**Calculated band gaps of crystals of space group Cm that contain nitrogen**

The table below lists the band gaps of 8 crystals of space group Cm that contain nitrogen, calculated with PW91 in SIESTA. Structural relaxation preceded these calculations and was performed with PBEsol. The mean atomic mass requires no calculation, since it is determined by the formula alone.

| crystal | band gap (eV) | mean atomic mass (u) |
|---|---|---|
| Ga6PN5 | 0.000 | 43.28 |
| GaInN2 | 0.573 | 53.14 |
| Y2ScGaN4 | 0.736 | 43.56 |
| InB2PN2 | 0.814 | 32.57 |
| GaB2PN2 | 0.951 | 25.06 |
| AlB2PN2 | 1.016 | 17.93 |
| SiGe3Sn2N8 | 1.118 | 42.53 |
| Sc2Al3Ga2N7 | 2.064 | 29.17 |

The largest band gap in the table belongs to Sc2Al3Ga2N7 (2.064 eV), the smallest to Ga6PN5 (0.000 eV). Crystals with a larger band gap tend to have a lower mean atomic mass. The trend does not hold for SiGe3Sn2N8 and GaB2PN2. Although the band gap of SiGe3Sn2N8 is larger, at 1.118 eV compared with 0.951 eV, its mean atomic mass is higher: 42.53 u against 25.06 u. The band gap falls steadily along the series AlB2PN2 1.016 eV, GaB2PN2 0.951 eV, InB2PN2 0.814 eV, in which one element descends its group of the periodic table.